# Minimum direct gaps for a set of crystals that contain aluminium

This table gives calculated minimum direct gaps for 16 crystals that contain aluminium. The method is HSE06@PBE, and the calculations were done in GPAW 26.7.0. Before these calculations, the structures had been relaxed with PBEsol. Unlike the other columns, the mean atomic mass needs no calculation. The formula fixes it.

| crystal | structure | mean atomic mass (u) | minimum direct gap (eV) |
|---|---|---|---|
| Al2SiO5 | Cmcm | 20.3 | 7.540 |
| Al7GaN8 | P3m1 | 23.2 | 4.889 |
| Al3InP4 | I-42m | 40.0 | 2.392 |
| LuYAl2O6 | I-42m | 41.4 | 5.671 |
| SrHfAl2O6 | P4/mmm | 41.6 | 4.669 |
| LaAlO3 | R-3c | 42.8 | 5.992 |
| Al3As2P | P3m1 | 43.6 | 2.965 |
| AlGa5P4N2 | Cm | 44.0 | 1.090 |
| Al5InAs3P3 | Cm | 47.3 | 2.352 |
| Al2GaAs2P | I-4m2 | 50.8 | 2.154 |
| HfAl2PbO6 | P4/mmm | 53.6 | 4.109 |
| Ba2TaAlO6 | Fm-3m | 57.9 | 5.478 |
| Al4Sb3P | P-4m2 | 63.0 | 1.403 |
| Al7GaSb4As4 | Cm | 65.3 | 1.125 |
| Al2GaInSb4 | Pmm2 | 90.7 | 1.243 |
| AlGa7Sb8 | Pmm2 | 93.1 | 0.790 |

At one end of the minimum direct gap column stands Al2SiO5 with 7.540 eV. At the other end stands AlGa7Sb8 with 0.790 eV. As a rule here, the mean atomic mass is lower in crystals whose minimum direct gap is larger. Compare Ba2TaAlO6 with Al3InP4. With 5.478 eV against 2.392 eV, Ba2TaAlO6 has the larger minimum direct gap. Its mean atomic mass, however, is higher, at 57.9 u against 40.0 u. The 6 crystals that contain oxygen have a mean minimum direct gap of 5.577 eV. For the others, the mean is 2.040 eV.